The table lists the work function, maximum atomic spin moment and density of states near the Fermi level of 9 films that contain nickel, calculated with LDA in VASP 6.6.1. Structures used here come from an earlier relaxation with PBEsol.

```
crystal,crystal structure,film,work function (eV),max. spin moment of an atom (μB),DOS within 0.2 eV of the Fermi level (states/eV per atom)
FeNi(11-20),WC type,8.6 Å,4.65,2.881,1.145
MnGaNi2(100),I4/mmm,3.7 Å,4.60,3.725,0.626
MnFeNi2(100),I-4m2,3.5 Å,4.56,3.713,1.378
CoNiPd2(110),Pmmm,8.5 Å,5.41,1.922,1.476
Fe2CoNi(110),P4/mmm,4.1 Å,5.12,2.811,0.939
Ni2Pt(001),–,"12 Å, Ni at the surface",4.97,0.747,1.784
CoNi(11-20),WC type,3.7 Å,4.92,1.859,1.824
NiPd3(001),C2/c,8.8 Å,5.55,0.916,1.808
FeNi2(110),I4/mmm,8.7 Å,5.04,2.883,1.110
```

CoNi(11-20) has the highest density of states near the Fermi level, 1.824 states/eV per atom, while MnGaNi2(100) has the lowest, 0.626 states/eV per atom. Where the density of states near the Fermi level is higher, the maximum atomic spin moment is mostly smaller. MnFeNi2(100) and Fe2CoNi(110) go against this tendency. The density of states near the Fermi level of MnFeNi2(100) is higher (1.378 states/eV per atom against 0.939 states/eV per atom), yet its maximum atomic spin moment is larger: 3.713 μB against 2.811 μB.